All values in the table are calculated results: the density of states near the Fermi level and mean nearest-neighbour distance of 14 single layers, obtained with PBE+D3(BJ) in VASP.

```
crystal    DOS within 0.2 eV of the Fermi level (states/eV per atom)  mean nearest-neighbour distance (Å)
Zr2TeSe3                                                        0.19                                 2.72
WMo3Te7Se                                                       0.28                                 2.71
Mo3SnSe8                                                        0.32                                 2.58
NbSn3S8                                                         0.36                                 2.53
MgSnI2O2                                                        0.37                                 2.37
NbFeTe3                                                         0.39                                 2.66
VGeBC                                                           0.41                                 1.96
TiWMo2Te8                                                       0.43                                 2.73
Mo3SnS8                                                         0.44                                 2.41
La2TeI2                                                         0.50                                 3.20
FeS                                                             0.50                                 2.16
HfVTe4                                                          0.52                                 2.77
TaSeS                                                           0.79                                 2.51
AlPd4RuI2                                                       0.86                                 2.71
```

Knowing the density of states near the Fermi level of a crystal in this table does not tell us much about its mean nearest-neighbour distance.